### Net spin moment per atom, mean nearest-neighbour distance and density of states at the Fermi level for a set of crystals that contain sulfur

We consider here 6 crystals that contain sulfur, whose net spin moment per atom, mean nearest-neighbour distance and density of states at the Fermi level were computed with PBE+D3(BJ) in the unnamed plane-wave code and are listed in the table that follows.

| crystal | net moment per atom (μB) | mean nearest-neighbour distance (Å) | DOS at the Fermi level (states/eV per atom) |
|---|---|---|---|
| VWSe2S2 (P3m1) | 0.133 | 2.4165 | 0.24 |
| VSeS (P-3m1) | 0.280 | 2.3838 | 0.29 |
| VWTe2S2 (P3m1) | 0.122 | 2.4883 | 0.29 |
| MgTiP2S6 (C2) | 0.169 | 2.1583 | 0.39 |
| VMoSe3S (P3m1) | 0.146 | 2.4585 | 0.22 |
| ReMoSe2S2 (P-6m2) | 0.074 | 2.4679 | 0.39 |

The mean nearest-neighbour distance and the net spin moment per atom broadly move in opposite directions: where the one is larger, the other is usually smaller. Compare VSeS with MgTiP2S6. With 2.3838 Å against 2.1583 Å, VSeS has a larger mean nearest-neighbour distance, yet its net spin moment per atom of 0.280 μB is larger than the 0.169 μB of MgTiP2S6. The net spin moment per atom ranges from 0.074 μB for ReMoSe2S2 to 0.280 μB for VSeS.